For 16 cadmium vacancies, the maximum shift of a host atom and outward shift of the neighbours listed here were calculated with Stillinger-Weber, using LAMMPS.

| crystal | crystal structure | defect | max. shift of a host atom (Å) | mean outward shift of neighbours (Å) |
|---|---|---|---|---|
| Cd6Te3Se2S | P3m1 | Cd vacancy (site 2 of 6), cell of 35 atoms | 0.084 | 0.06 |
| Cd2SeS | R3m | Cd vacancy (next to 3 S and 1 Se), cell of 27 atoms | 0.060 | 0.04 |
| ZnCd5Se3S3 | P3m1 | Cd vacancy (site 1 of 5), cell of 35 atoms | 0.021 | 0.01 |
| Cd3HgS4 | P3m1 | Cd vacancy (site 2 of 3), cell of 31 atoms | 0.005 | 0.00 |
| CdS | P6_3mc | Cd vacancy (site 1 of 2), cell of 31 atoms | 0.001 | 0.00 |
| Cd5HgS6 | Pm | Cd vacancy (site 3 of 5), cell of 23 atoms | 0.007 | 0.00 |
| Cd2HgS3 | P3m1 | Cd vacancy (site 1 of 4), cell of 35 atoms | 0.005 | 0.00 |
| ZnCdHgS3 | P3m1 | Cd vacancy (site 2 of 2), cell of 35 atoms | 0.121 | -0.01 |
| ZnCd3Se2S2 | Cm | Cd vacancy (next to 2 S and 2 Se), cell of 31 atoms | 0.402 | -0.13 |
| Zn2Cd2TeS3 | Pmm2 | Cd vacancy (next to 2 S and 2 Te), cell of 31 atoms | 0.368 | -0.13 |
| Zn2CdS3 | P3m1 | Cd vacancy, cell of 23 atoms | 0.391 | -0.25 |
| ZnCd2SeS2 | P3m1 | Cd vacancy (next to 1 S and 3 Se), cell of 23 atoms | 0.402 | -0.29 |
| Cd5SeS4 | R3m | Cd vacancy (site 5 of 5), cell of 29 atoms | 0.441 | -0.32 |
| ZnCdSe2 | P-4m2 | Cd vacancy, cell of 31 atoms | 0.494 | -0.49 |
| Zn2Cd5Se6S | R3m | Cd vacancy (site 5 of 5), cell of 41 atoms | 0.536 | -0.50 |
| HgCdTe2 | Cm | Cd vacancy (site 1 of 3), cell of 35 atoms | 0.591 | -0.58 |

- At the top of the range in maximum shift of a host atom stands the Cd vacancy in HgCdTe2 with 0.591 Å, while the Cd vacancy in CdS, with 0.001 Å, sits at the bottom.
- A larger outward shift of the neighbours is, for the most part, accompanied by a smaller maximum shift of a host atom.
- An exception appears with the Cd vacancy in Cd6Te3Se2S and the Cd vacancy in Cd3HgS4. Although the Cd vacancy in Cd6Te3Se2S has the larger outward shift of the neighbours (0.06 Å against 0.00 Å), its maximum shift of a host atom of 0.084 Å is larger than the 0.005 Å of the Cd vacancy in Cd3HgS4.
- In the comparison of the Cd vacancy in Cd2SeS with the Cd vacancy in CdS, the tendency is also broken. Here the Cd vacancy in Cd2SeS shows the larger outward shift of the neighbours, 0.04 Å as opposed to 0.00 Å, but a maximum shift of a host atom of 0.060 Å that is larger than the 0.001 Å of the Cd vacancy in CdS.